For 8 crystals that contain chlorine, the net spin moments per atom were calculated with LDA in FLEUR, and the results are collected below. The geometries were taken from an earlier relaxation with PBE+D3(BJ), a method different from the one used here. Unlike the other columns, the mean atomic mass is not calculated but taken from the chemical formula.

| crystal | structure | net moment per atom (μB) | mean atomic mass (u) |
|---|---|---|---|
| NiCl2 | R-3m | 0.667 | 43 |
| NiICl | R3m | 0.602 | 74 |
| VCl3 | R-3 | 0.500 | 39 |
| PrBiTe2Cl2 | P4mm | 0.333 | 113 |
| TiCl3 | R-3 | 0.250 | 39 |
| CuCl2 | C2/m | 0.000 | 45 |
| NbFeAs2Cl2 | P-6m2 | 0.000 | 62 |
| CuCl2 | R-3m | 0.000 | 45 |

Knowing the net spin moment per atom of one of these crystals tells us little about its mean atomic mass.